None of the numbers in this table were measured. They are the maximum atomic spin moment and degree of spin polarisation near the Fermi level of 7 crystals that contain chromium, computed with vdW-DF in SIESTA. The crystal structures used here had been relaxed beforehand with a different method, PBE.

| crystal | structure | max. spin moment of an atom (μB) | degree of spin polarisation (%) |
|---|---|---|---|
| CrNi3 | R-3m | 0.33 | 19.2 |
| CrCo3 | R-3m | 1.56 | 26.4 |
| CrPd3 | R-3m | 1.68 | 28.2 |
| Zr2CrCN2 | P-3m1 | 2.36 | 29.4 |
| ZrHf2Cr2N5 | I4/mmm | 2.75 | 19.3 |
| TaCrSe4 | Cmmm | 2.92 | 57.0 |
| Cr2FeAuO4 | C2/m | 3.05 | 97.7 |

No crystal here exceeds Cr2FeAuO4 in degree of spin polarisation near the Fermi level, which reaches 97.7 %, and none falls below CrNi3, at 19.2 %. As a rule of thumb, the degree of spin polarisation near the Fermi level follows the maximum atomic spin moment here. A crystal whose maximum atomic spin moment is larger mostly has a degree of spin polarisation near the Fermi level that is higher. Compare ZrHf2Cr2N5 and CrPd3: the maximum atomic spin moment is larger for ZrHf2Cr2N5 (2.75 μB, against 1.68 μB), while the degree of spin polarisation near the Fermi level is lower (19.3 %, against 28.2 %).